### Results for crystals that contain aluminium: volume per atom and density

For 19 crystals that contain aluminium, the volume per atom and density were calculated with r2SCAN using VASP 6.6.1, and the table gives the results. Of the quantities shown, the mean atomic mass is the one set by the formula alone.

```json
[
  {"crystal": "GaAlP2 (Cm)", "mean atomic mass (u)": 39.66, "volume per atom (Å³)": 20.366, "density (g/cm³)": 3.234},
  {"crystal": "Ti2Al3 (R-3m)", "mean atomic mass (u)": 35.34, "volume per atom (Å³)": 16.652, "density (g/cm³)": 3.524},
  {"crystal": "CsRbAl2As2O7 (Imm2)", "mean atomic mass (u)": 41.09, "volume per atom (Å³)": 18.311, "density (g/cm³)": 3.726},
  {"crystal": "Al3GaSb3P (R3m)", "mean atomic mass (u)": 68.37, "volume per atom (Å³)": 26.890, "density (g/cm³)": 4.222},
  {"crystal": "Al3InSb2AsP (Pmm2)", "mean atomic mass (u)": 68.15, "volume per atom (Å³)": 26.658, "density (g/cm³)": 4.245},
  {"crystal": "Al4AsN3 (Pm-3m)", "mean atomic mass (u)": 28.11, "volume per atom (Å³)": 10.893, "density (g/cm³)": 4.285},
  {"crystal": "Al2Cu (Immm)", "mean atomic mass (u)": 39.17, "volume per atom (Å³)": 14.220, "density (g/cm³)": 4.574},
  {"crystal": "ScAlAs2 (P4/mmm)", "mean atomic mass (u)": 55.45, "volume per atom (Å³)": 19.709, "density (g/cm³)": 4.671},
  {"crystal": "Sc2Al2GaN5 (C2/m)", "mean atomic mass (u)": 28.36, "volume per atom (Å³)": 9.817, "density (g/cm³)": 4.798},
  {"crystal": "AlIn2Sb2As (P3m1)", "mean atomic mass (u)": 95.84, "volume per atom (Å³)": 30.985, "density (g/cm³)": 5.136},
  {"crystal": "Cs2AlAuI6 (P4/mmm)", "mean atomic mass (u)": 125.12, "volume per atom (Å³)": 39.774, "density (g/cm³)": 5.224},
  {"crystal": "TaNb2Al9 (Immm)", "mean atomic mass (u)": 50.80, "volume per atom (Å³)": 15.680, "density (g/cm³)": 5.380},
  {"crystal": "Al2Pb (antifluorite)", "mean atomic mass (u)": 87.05, "volume per atom (Å³)": 26.748, "density (g/cm³)": 5.404},
  {"crystal": "Al3CuAg (Cm)", "mean atomic mass (u)": 50.47, "volume per atom (Å³)": 15.189, "density (g/cm³)": 5.518},
  {"crystal": "Al8Cu3Ir (C222)", "mean atomic mass (u)": 49.89, "volume per atom (Å³)": 14.753, "density (g/cm³)": 5.616},
  {"crystal": "Al3NiCu2 (P4/mmm)", "mean atomic mass (u)": 44.46, "volume per atom (Å³)": 12.470, "density (g/cm³)": 5.920},
  {"crystal": "LaYAl2O6 (P4/mmm)", "mean atomic mass (u)": 37.78, "volume per atom (Å³)": 10.407, "density (g/cm³)": 6.028},
  {"crystal": "NbAl2Ni9 (P4/mmm)", "mean atomic mass (u)": 56.26, "volume per atom (Å³)": 11.297, "density (g/cm³)": 8.269},
  {"crystal": "Hf6AlC7 (R-3m)", "mean atomic mass (u)": 84.43, "volume per atom (Å³)": 12.104, "density (g/cm³)": 11.582}
]
```

In most pairs, the crystal with the larger volume per atom also has the higher mean atomic mass. Compare GaAlP2 with Hf6AlC7: the volume per atom is 20.366 Å³ against 12.104 Å³, while the mean atomic mass is 39.66 u against 84.43 u, so GaAlP2 has the lower mean atomic mass despite the larger volume per atom.

A mean volume per atom of 28.178 Å³ holds for the 3 crystals that contain antimony. The remaining ones average 16.774 Å³. At 39.774 Å³, the volume per atom of Cs2AlAuI6 is the largest in the set, and at 9.817 Å³, that of Sc2Al2GaN5 is the smallest.